## Films with (100) faces: work function and net spin moment per atom

Calculations with PBE in VASP gave the work function and net spin moment per atom of the 13 films with (100) faces in this table.

```json
[
  {"crystal": "TaMnSi4(100)", "crystal structure": "C2/m", "film": "11.7 Å", "work function (eV)": 4.60, "net moment per atom (μB)": 0.202},
  {"crystal": "GaCoAgO3(100)", "crystal structure": "Pmn2_1", "film": "8.0 Å", "work function (eV)": 4.95, "net moment per atom (μB)": 0.502},
  {"crystal": "Fe2Ru(100)", "crystal structure": "Fmmm", "film": "5.7 Å", "work function (eV)": 4.20, "net moment per atom (μB)": 1.756},
  {"crystal": "Al4CuRu(100)", "crystal structure": "–", "film": "13 Å, Ru at the surface", "work function (eV)": 4.45, "net moment per atom (μB)": 0.068},
  {"crystal": "MnCoAs2(100)", "crystal structure": "Pmn2_1", "film": "3.4 Å", "work function (eV)": 4.83, "net moment per atom (μB)": 0.566},
  {"crystal": "MnGaGe(100)", "crystal structure": "P4/nmm", "film": "9.9 Å", "work function (eV)": 4.49, "net moment per atom (μB)": 0.800},
  {"crystal": "MnNi3Pt(100)", "crystal structure": "–", "film": "8 Å, Mn at the surface", "work function (eV)": 4.27, "net moment per atom (μB)": 1.286},
  {"crystal": "Al2Co3Si(100)", "crystal structure": "–", "film": "8 Å, Si at the surface", "work function (eV)": 4.46, "net moment per atom (μB)": 0.341},
  {"crystal": "FeCo(100)", "crystal structure": "Cmmm", "film": "8.5 Å", "work function (eV)": 4.05, "net moment per atom (μB)": 2.245},
  {"crystal": "Fe2CoNi(100)", "crystal structure": "Imm2", "film": "3.7 Å", "work function (eV)": 4.22, "net moment per atom (μB)": 2.123},
  {"crystal": "V3Mn3S2O10(100)", "crystal structure": "–", "film": "10 Å, S at the surface", "work function (eV)": 5.90, "net moment per atom (μB)": 0.669},
  {"crystal": "TiTa3NbC5(100)", "crystal structure": "–", "film": "9 Å, Ti at the surface", "work function (eV)": 3.98, "net moment per atom (μB)": 0.055},
  {"crystal": "MnP(100)", "crystal structure": "Pnma", "film": "10.4 Å", "work function (eV)": 4.85, "net moment per atom (μB)": 0.945}
]
```

The work function gives no clear guide to the net spin moment per atom here. V3Mn3S2O10(100) has the largest work function in the table, 5.90 eV. TiTa3NbC5(100) has the smallest work function, 3.98 eV.